We run GPAW 26.7.0 with r2SCAN on 10 point defects in crystals that contain phosphorus and report their calculated maximum atomic spin moment and gap between filled and empty levels in the table.

| crystal | crystal structure | defect | max. spin moment of an atom (μB) | gap between filled and empty levels (eV) |
|---|---|---|---|---|
| B6P5N | Cm | P vacancy (site 3 of 3), cell of 35 atoms | 0.10 | 0.000 |
| AlInP2 | P-4m2 | 12.5% Pb | 0.09 | 0.000 |
| Al3SbAsP | P3m1 | Sb vacancy, cell of 23 atoms | 0.08 | 0.000 |
| Al2AsP | P-4m2 | As vacancy, cell of 31 atoms | 0.05 | 0.212 |
| B6P | R-3m | Se-doped, cell of 28 atoms | 0.28 | 0.298 |
| Al4AsP3 | Amm2 | Sn-doped, cell of 48 atoms | 0.16 | 0.379 |
| Al3As2P | Imm2 | Ti-doped, cell of 30 atoms | 0.75 | 0.516 |
| Al3BAs2P2 | P3m1 | As vacancy (next to 1 Al and 3 B), cell of 31 atoms | 0.19 | 0.521 |
| P | – | Si-doped, sheet, cell of 32 atoms | 0.21 | 1.143 |
| Na2PHO4 | P2_1 | Cl-doped, cell of 32 atoms | 0.26 | 1.542 |

Of all entries, Ti-doped Al3As2P has the largest maximum atomic spin moment, at 0.75 μB, and the As vacancy in Al2AsP has the smallest, at 0.05 μB. Where the maximum atomic spin moment is larger, the gap between filled and empty levels is usually larger too. One exception involves Se-doped B6P and the As vacancy in Al3BAs2P2. The maximum atomic spin moment of Se-doped B6P is larger (0.28 μB against 0.19 μB), but its gap between filled and empty levels is smaller (0.298 eV against 0.521 eV).